# Computed change in volume per atom, density of states near the Fermi level and substitution energy of selected platinum-doped crystals

For 11 platinum-doped crystals, the table lists change in volume per atom, density of states near the Fermi level and substitution energy as calculated at the PBEsol level in the unnamed code.

\begin{tabular}{lrrrrr}
\hline
crystal & crystal structure & defect & change in volume (\%) & DOS within 0.4 eV of the Fermi level (states/eV per atom) & substitution energy (eV) \\
\hline
TiN & rock salt & Pt-doped, cell of 54 atoms & 0.908 & 0.449 & 8.0 \\
MoN & P6\_3/mmc & Pt-doped, cell of 32 atoms & 1.283 & 0.429 & 4.5 \\
Ir3Mo & P6\_3/mmc & Pt-doped, cell of 24 atoms & 0.286 & 0.658 & 0.3 \\
VIr3 & Cu3Au type & Pt-doped, cell of 32 atoms & 0.195 & 0.685 & 0.1 \\
Ni2Ge & P6\_3/mmc & Pt-doped, cell of 36 atoms & 1.400 & 0.567 & 0.1 \\
In3Pd2 & P-3m1 & Pt-doped, cell of 30 atoms & 0.097 & 0.276 & 0.0 \\
Pd2Si & P-62m & Pt-doped, cell of 27 atoms & 0.265 & 0.223 & -0.1 \\
CaZnNiP2 & I-4m2 & Pt-doped, cell of 25 atoms & 1.561 & 0.388 & -0.1 \\
AlPd & P2\_13 & Pt-doped, cell of 32 atoms & 0.061 & 0.270 & -0.3 \\
FeCoNi & P3m1 & Pt-doped, cell of 27 atoms & 1.774 & 1.201 & -0.4 \\
TiAu & P4/nmm & Pt-doped, cell of 32 atoms & -0.311 & 0.612 & -0.6 \\
\hline
\end{tabular}

Of all entries, Pt-doped TiN shows the highest substitution energy (8.0 eV) and Pt-doped TiAu the lowest (−0.6 eV). In this set, knowing the substitution energy of a crystal tells little about its change in volume per atom. I treat the defects as neutral and give their energies for atoms exchanged with the pure elements.